This table contains band gaps of 13 crystals with the rock-salt structure, computed at the GLLB-SC level with GPAW. The geometries used here were obtained from an earlier relaxation with PBE. Values of mean atomic mass are taken from the formula and were not calculated.

```
crystal	band gap (eV)	mean atomic mass (u)
LiF	14.643	13.0
KF	12.273	29.0
MgO	7.920	20.2
NaBr	7.803	51.4
AlN	7.479	20.5
LiI	7.019	66.9
LiH	6.360	4.0
SrS	5.035	59.8
SrSe	4.506	83.3
BaSe	4.102	108.2
MgTe	1.803	76.0
GaN	1.541	41.9
PbS	1.249	119.6
```

The largest band gap in the table is found for LiF (14.643 eV), the smallest for PbS (1.249 eV). In general, the band gap is smaller where the mean atomic mass is higher. Not all crystals follow this pattern. For KF, the mean atomic mass is 29.0 u and thus higher than the 4.0 u of LiH, while the band gap of KF (12.273 eV) is larger than that of LiH (6.360 eV). A mean band gap of 9.341 eV is found for the 3 crystals that contain lithium. For the others, the mean is 5.371 eV.